# Electron affinity, ionisation energy and band gap across films that contain cadmium

Below are 15 films that contain cadmium. For each, electron affinity, ionisation energy and band gap were computed with LDA in VASP 6.6.1. The geometries come from an earlier relaxation with r2SCAN.

\begin{tabular}{lrrrrr}
\hline
crystal & crystal structure & film & electron affinity (eV) & ionisation energy (eV) & band gap (eV) \\
\hline
NaCdSb(010) & Pnma & 9.4 Å & 3.7 & 3.991 & 0.2 \\
CdPb4Te4S(11-20) & R3m & 8.8 Å & 4.1 & 5.013 & 0.9 \\
InCdSbS(11-20) & R3m & 11.0 Å & 4.4 & 5.154 & 0.7 \\
CdGeAs2(110) & I-42d & 8.4 Å & 4.6 & 5.209 & 0.6 \\
CdSnAs2(11-20) & R-3m & 4.0 Å & 4.2 & 5.392 & 1.2 \\
ZnCd2Te2Se(010) & Imm2 & 8.8 Å & 4.4 & 5.427 & 1.0 \\
CdTe(11-20) & wurtzite & 13.8 Å & 4.3 & 5.529 & 1.2 \\
MgCdSe2(11-20) & R-3m & 3.9 Å & 4.4 & 5.584 & 1.2 \\
Cd2TeSe(010) & Pmn2\_1 & 8.9 Å & 4.5 & 5.665 & 1.2 \\
CdHgTeSe(11-20) & P3m1 & 6.8 Å & 4.5 & 5.718 & 1.2 \\
BeCdHgSe3(11-20) & P3m1 & 8.1 Å & 4.6 & 5.890 & 1.2 \\
CsCdBr3(10-10) & P6\_3/mmc & 19.8 Å & 3.2 & 5.955 & 2.8 \\
Cd3SeS2(010) & Imm2 & 12.6 Å & 4.9 & 5.987 & 1.1 \\
MgCdTe2(11-20) & P3m1 & 4.6 Å & 3.5 & 6.016 & 2.5 \\
CdS(10-10) & wurtzite & 3.6 Å & 4.2 & 6.029 & 1.9 \\
\hline
\end{tabular}

The band gap of CsCdBr3(10-10) is the largest here, at 2.8 eV. That of NaCdSb(010) is the smallest, at 0.2 eV. Ionisation energy and band gap go together, as a rule. A higher ionisation energy mostly comes with a larger band gap.

Exceptions exist. Take Cd3SeS2(010): its ionisation energy, 5.987 eV, is higher than that of CdSnAs2(11-20), 5.392 eV. Yet its band gap, 1.1 eV, is smaller than that of CdSnAs2(11-20), 1.2 eV. CdGeAs2(110) and CdPb4Te4S(11-20) are another exception. CdGeAs2(110) has the higher ionisation energy, 5.209 eV against 5.013 eV. Yet its band gap is smaller, 0.6 eV against 0.9 eV. Compare BeCdHgSe3(11-20) (ionisation energy 5.890 eV, band gap 1.2 eV) with CsCdBr3(10-10) (ionisation energy 5.955 eV, band gap 2.8 eV). The ionisation energy is nearly equal, the band gap is not.